Computed formation energy and volume per atom of crystals that contain gallium

Calculated with PBEsol in VASP, the formation energy and volume per atom of 9 crystals that contain gallium are collected in the table below. Mean atomic masses in the table follow from the formulas and are not results of the calculations.

| crystal | structure | formation energy (eV/atom) | mean atomic mass (u) | volume per atom (Å³) |
|---|---|---|---|---|
| YAl2Ga2InN6 | C2 | -0.882 | 40 | 12.6 |
| SrGa2H2 | P-3m1 | -0.472 | 46 | 15.0 |
| Sc2AlGaInN5 | Imm2 | -1.040 | 37 | 10.6 |
| Mg6ScAl2GaO12 | Pm | -2.705 | 23 | 11.2 |
| Ga2In5SbAs6 | R3m | -0.171 | 92 | 27.5 |
| CsGaSO | Pmm2 | -1.170 | 63 | 22.9 |
| Al3GaTe2Se2 | C2 | -0.228 | 70 | 24.2 |
| GaIn3S4 | I422 | -0.400 | 68 | 23.0 |
| ZnGa2S4 | Ama2 | -0.736 | 48 | 20.4 |

Of all entries, Ga2In5SbAs6 has the largest volume per atom, at 27.5 Å³, and Sc2AlGaInN5 the smallest, at 10.6 Å³. In most cases, the crystals whose volume per atom is larger also have a higher mean atomic mass. Mg6ScAl2GaO12 and Sc2AlGaInN5 go against this tendency. The volume per atom of Mg6ScAl2GaO12 is larger (11.2 Å³ against 10.6 Å³), but its mean atomic mass is lower (23 u against 37 u). The 4 crystals that contain aluminium have a mean volume per atom of 14.6 Å³, the others one of 21.8 Å³.